Here we have 12 crystals that contain selenium. Their effective electron mass, effective hole mass and minimum direct gap were computed with PBEsol+D3, using GPAW. The geometries come from an earlier relaxation with PBEsol.

```
crystal	electron mass (mₑ)	hole mass (mₑ)	minimum direct gap (eV)
CdSe4S (Pmn2_1)	0.52	0.54	0.66
Zn3Cd3SeS5 (P3m1)	0.13	0.34	1.12
In2SeS (Pmn2_1)	0.22	0.29	1.26
AlGaHgSe4 (I-4)	0.14	0.29	1.35
MgZn2Se3 (P3m1)	0.11	0.28	1.45
Mg4TeSe3 (P3m1)	0.18	0.47	1.48
Zn3CdSeS3 (Pm)	0.14	0.35	1.50
Zn3PbSe2S2 (Cmm2)	0.27	0.71	1.54
LiInSe2 (Pna2_1)	0.21	0.59	1.65
KGaSe2 (I-42d)	0.26	0.53	1.76
NaGaSe2 (I-42d)	0.20	0.45	1.77
LiGaSe2 (I-42d)	0.23	0.41	2.15
```

If you compare crystals two at a time, the one with the larger effective hole mass mostly also has the larger effective electron mass. Look at Mg4TeSe3 and In2SeS to see that the rule is not strict: Mg4TeSe3 has a larger effective hole mass (0.47 mₑ against 0.29 mₑ), but a smaller effective electron mass (0.18 mₑ against 0.22 mₑ). In the series LiGaSe2 0.23 mₑ, NaGaSe2 0.20 mₑ, KGaSe2 0.26 mₑ, only one element changes, moving down its group, but the effective electron mass does not change in one direction throughout. With effective hole masses of 0.54 mₑ and 0.53 mₑ, CdSe4S and KGaSe2 are almost alike in this respect, yet their effective electron masses differ clearly (0.52 mₑ and 0.26 mₑ). At one end of the effective electron mass range we find CdSe4S with 0.52 mₑ, and at the other end MgZn2Se3 with 0.11 mₑ.